Using r2SCAN as implemented in VASP, we computed the elastic constant C11 and minimum direct gap of 11 crystals with the rock-salt structure. The table below summarizes these values. Unlike the other columns, the mean atomic mass comes from the formula rather than from the calculations.

```
crystal  C11 (GPa)  minimum direct gap (eV)  mean atomic mass (u)
GeTe         162.3                      0.2                   100
YN           335.7                      1.0                    51
CsH           24.9                      2.7                    67
TlCl          48.6                      2.7                   120
SrTe          82.4                      2.9                   108
SrSe         103.7                      3.2                    83
SrS          119.8                      3.4                    60
SrO          184.7                      3.8                    52
NaI           33.0                      4.5                    75
BN           542.1                      6.5                    12
AlN          476.6                      6.6                    20
```

The elastic constant C11 ranges from 24.9 GPa for CsH up to 542.1 GPa for BN. The mean atomic mass and the elastic constant C11 largely run against each other, so a higher mean atomic mass mostly comes with a lower elastic constant C11.

Compare GeTe with CsH. The mean atomic mass is higher for GeTe (100 u against 67 u), but the elastic constant C11 of GeTe is higher (162.3 GPa against 24.9 GPa). The 3 crystals that contain nitrogen have a mean elastic constant C11 of 451.5 GPa, while the others average 94.9 GPa.